Point defects in crystals that contain silicon: maximum shift of a host atom and outward shift of the neighbours

Calculated values of maximum shift of a host atom and outward shift of the neighbours are given below for 14 point defects in crystals that contain silicon. All were obtained with MACE-MPA-0 using MACE.

```
crystal      crystal structure                                                                  defect  max. shift of a host atom (Å)  mean outward shift of neighbours (Å)
Si2Ge3Sn                 I-4m2                                     Ge-on-Si antisite, cell of 30 atoms                          0.061                                 0.052
SiO2                        P1                               O vacancy (site 1 of 8), cell of 23 atoms                          0.320                                -0.167
Si3Ge2Sn2C3                R3m                              Sn vacancy (4-fold site), cell of 29 atoms                          0.714                                 0.286
Si2GeSnO8                 Cmm2                     O vacancy (next to 1 Ge and 2 Si), cell of 23 atoms                          0.425                                 0.083
SiGe                      P3m1                       Ge-on-Si antisite (site 4 of 4), cell of 32 atoms                          0.038                                 0.034
CaSi2                     R-3m  Ca vacancy, −1.2% biaxial strain in the (0001) plane, cell of 47 atoms                          0.081                                -0.001
NbSi2                   P6_222                                     Nb-on-Si antisite, cell of 27 atoms                          0.109                                 0.007
Mg2PtSi               P6_3/mmc                                     Pt-on-Si antisite, cell of 32 atoms                          0.203                                 0.203
WMoSi2Ge2                 Amm2         Si vacancy (next to 3 Ge, 3 Mo, 2 Si and 2 W), cell of 35 atoms                          0.177                                -0.009
Si3Ge2                      Cm                              Si vacancy (site 1 of 6), cell of 29 atoms                          0.395                                -0.304
La2AuPt3Si4               Amm2              La vacancy (next to 2 Au, 8 Pt and 8 Si), cell of 29 atoms                          0.084                                -0.015
Si11Ge3                    R3m                             Si vacancy (site 5 of 11), cell of 41 atoms                          1.996                                -0.543
SiGe2Sn                   P3m1             Ge-on-Sn antisite (next to 1 Ge and 3 Si), cell of 32 atoms                          0.131                                -0.126
SiGe5N8                   R-3m                              Ge vacancy (4-fold site), cell of 27 atoms                          0.108                                 0.101
```

For these crystals, the outward shift of the neighbours cannot be judged from the maximum shift of a host atom, as no clear trend is seen. The maximum shift of a host atom ranges from 0.038 Å for the Ge-on-Si antisite in SiGe to 1.996 Å for the Si vacancy in Si11Ge3.